The table below lists the minimum direct gap and mean nearest-neighbour distance of 10 crystals that contain tin, calculated with PBE in CP2K.

```
crystal,minimum direct gap (eV),mean nearest-neighbour distance (Å)
Cs2SnPbBr6 (P4/mmm),1.08,3.2267
SiSn (P6_3mc),0.35,2.6313
Si5Ge6Sn (P-4m2),0.31,2.4549
KLaSn2O6 (Fm-3m),0.63,2.2298
KSn2BiO6 (Amm2),1.31,2.1671
TiSnO3 (cubic perovskite),1.16,2.1410
MgCdSn2O6 (R3),1.47,2.1022
ZrHfSn2O8 (I-4),3.01,2.0326
CaMoSnO6 (P312),2.06,2.0165
ScTaSn2O6 (Pmm2),2.17,2.0111
```

The mean nearest-neighbour distance ranges from 2.0111 Å for ScTaSn2O6 to 3.2267 Å for Cs2SnPbBr6. Across the table, the mean nearest-neighbour distance tends to decrease as the minimum direct gap increases, though not in every case. The tendency does not hold for Cs2SnPbBr6 and Si5Ge6Sn: with 1.08 eV the minimum direct gap of Cs2SnPbBr6 is larger than the 0.31 eV of Si5Ge6Sn, while the mean nearest-neighbour distance of Cs2SnPbBr6, 3.2267 Å, is larger than that of Si5Ge6Sn, 2.4549 Å.